# Calculated formation energy and volume per atom of crystals that contain sulfur

The table lists the formation energy and volume per atom of 19 crystals that contain sulfur. All values were calculated with r2SCAN+D3(BJ)-ATM in the unnamed code.

| crystal | structure | formation energy (eV/atom) | volume per atom (Å³) |
|---|---|---|---|
| In2SeS | Pmn2_1 | -0.6983 | 25.51 |
| H2SeC6S2I2 | P-1 | 0.2126 | 17.88 |
| Ta2S5 | C2/c | -1.0032 | 21.23 |
| Ga3In5Te2Se2S4 | P3m1 | -0.6109 | 27.64 |
| Nb3SnS8 | Imm2 | -0.9591 | 20.67 |
| HfSn2Se3S3 | P3m1 | -0.9052 | 24.59 |
| NbReMoS6 | Cm | -1.0697 | 18.37 |
| Zn4SeS3 | P3m1 | -0.9721 | 20.11 |
| SrPdS2O | Cmcm | -1.2003 | 18.44 |
| As2SeSBr2 | P2_1/m | -0.3984 | 25.20 |
| HfPtSe2S2 | P2/m | -1.0352 | 22.61 |
| HfNb2SnS8 | P3m1 | -1.2090 | 21.23 |
| TaReTeS3 | P3m1 | -0.7135 | 19.83 |
| Ga2CuPSeS | C222_1 | -0.6049 | 19.96 |
| La4Se3S | Pm-3m | -2.3321 | 27.42 |
| K3Ta2NbS9 | P4/mmm | -1.2470 | 22.51 |
| As2SeSBrCl | Pm | -0.4241 | 24.33 |
| AlGaCu2S4 | I-42m | -0.8846 | 18.23 |
| Ta2SeS | P-6m2 | -0.6341 | 16.24 |

Of all entries, H2SeC6S2I2 shows the highest formation energy (0.2126 eV/atom). The lowest formation energy belongs to La4Se3S (-2.3321 eV/atom). The formation energy and the volume per atom show no clear relation in this table. The formation energy hardly separates Ga3In5Te2Se2S4 (-0.6109 eV/atom) from Ga2CuPSeS (-0.6049 eV/atom). The volume per atom does, with 27.64 Å³ against 19.96 Å³.